Calculated density and effective hole mass for crystals of space group P-4m2

We used Quantum ESPRESSO with PBE to calculate the density and effective hole mass of 10 crystals of space group P-4m2, and the table summarizes what came out.

```
crystal     density (g/cm³)  hole mass (mₑ)
Si11Ge                 2.55             0.2
Si3Ge                  3.08             0.2
MgCd3S4                4.01             0.4
Li2Zn2AsP              4.16             0.2
ZnCd3S4                4.50             0.3
CsTiCuN2               5.02             1.4
ScNbO4                 5.16             1.4
LuVN2F2                6.93             2.9
Ti2NiPtGe2             8.28             0.7
Zr2NiPtGe2             8.71             0.5
```

The effective hole mass and the density broadly rise together: a larger effective hole mass usually comes with a higher density. CsTiCuN2 and Zr2NiPtGe2 run against this tendency. Although the effective hole mass of CsTiCuN2 is larger, 1.4 mₑ as against 0.5 mₑ, its density (5.02 g/cm³) is lower than that of Zr2NiPtGe2 (8.71 g/cm³). Zr2NiPtGe2 stands out with the highest density, 8.71 g/cm³, whereas the lowest value, 2.55 g/cm³, is found for Si11Ge.